The table below lists the density and mean nearest-neighbour distance of 12 crystals that contain chromium, as calculated with PBEsol in VASP. The mean atomic mass needs no calculation of this kind, since it follows from the formula alone.

```
crystal,structure,mean atomic mass (u),density (g/cm³),mean nearest-neighbour distance (Å)
CrAlB3,Cm,22,4.1,1.9419
LiCrF4,P2/m,22,3.5,1.9118
NaLiCr2F8,Immm,24,3.4,1.9313
Cr2FeS4,spinel,41,4.2,2.2596
Mg2Cr2P2BrCl,Cmm2,41,2.9,2.4237
CrWO6,P4/nmm,41,5.0,1.7474
Cr2AlAs,P2_1,51,6.6,2.3743
KCrSe2,R3m,62,4.5,2.7075
Ta2CrW3C6,Cm,86,13.9,2.1608
Cr2AlCuTe6,R3,96,6.8,2.6688
Cr2Te3,P-31c,97,6.8,2.6826
CrRe2,P-3m1,141,17.1,2.6270
```

The mean nearest-neighbour distance ranges from 1.7474 Å for CrWO6 to 2.7075 Å for KCrSe2. By and large, mean nearest-neighbour distance and mean atomic mass rise together in this table, with a larger mean nearest-neighbour distance usually meaning a higher mean atomic mass. Not every pair fits, however. For CrAlB3 and CrWO6 the mean nearest-neighbour distance is 1.9419 Å and 1.7474 Å, and the mean atomic mass is 22 u and 41 u, so the larger mean nearest-neighbour distance here goes with the lower mean atomic mass. Whether all of these crystals can be made is not something calculations of this sort can settle. Some of them exist only on paper.